The values of surface energy, minimum direct gap and mean nearest-neighbour distance shown here for 10 films with (10-11) faces were obtained from calculations with PBEsol, run in the unnamed plane-wave code.

| crystal | crystal structure | film | surface energy (J/m²) | minimum direct gap (eV) | mean nearest-neighbour distance (Å) |
|---|---|---|---|---|---|
| SrTa2O6(10-11) | P-31m | 10.4 Å | 0.72 | 4.4 | 1.968 |
| CdTiO3(10-11) | R-3 | 13.0 Å | 1.08 | 2.9 | 1.917 |
| TiZnO3(10-11) | R-3 | 16.7 Å | 1.16 | 2.9 | 1.874 |
| Hf2CN4(10-11) | P-3m1 | 5.7 Å | 0.93 | 2.8 | 1.703 |
| Sc6TeO12(10-11) | R-3 | 11.8 Å | 1.45 | 2.8 | 1.958 |
| CaSnO3(10-11) | R-3 | 18.2 Å | 1.35 | 2.2 | 2.083 |
| SrMg2As2(10-11) | P-3m1 | 6.8 Å | 0.55 | 1.5 | 2.717 |
| Ca2SF2(10-11) | P-3m1 | 9.0 Å | 1.25 | 1.1 | 2.291 |
| CaMg2Sb2(10-11) | P-3m1 | 10.6 Å | 0.80 | 1.1 | 2.850 |
| BaCd2As2(10-11) | P-3m1 | 6.9 Å | 0.71 | 0.6 | 2.721 |

Crystals with a larger mean nearest-neighbour distance tend to have a smaller minimum direct gap, though not in every case. A departure from this pattern is seen for SrTa2O6(10-11) and Hf2CN4(10-11). Their mean nearest-neighbour distances are 1.968 Å and 1.703 Å, so SrTa2O6(10-11) has the larger mean nearest-neighbour distance, but the minimum direct gaps are 4.4 eV and 2.8 eV, so the minimum direct gap of SrTa2O6(10-11) is larger. The minimum direct gap ranges from 0.6 eV for BaCd2As2(10-11) to 4.4 eV for SrTa2O6(10-11).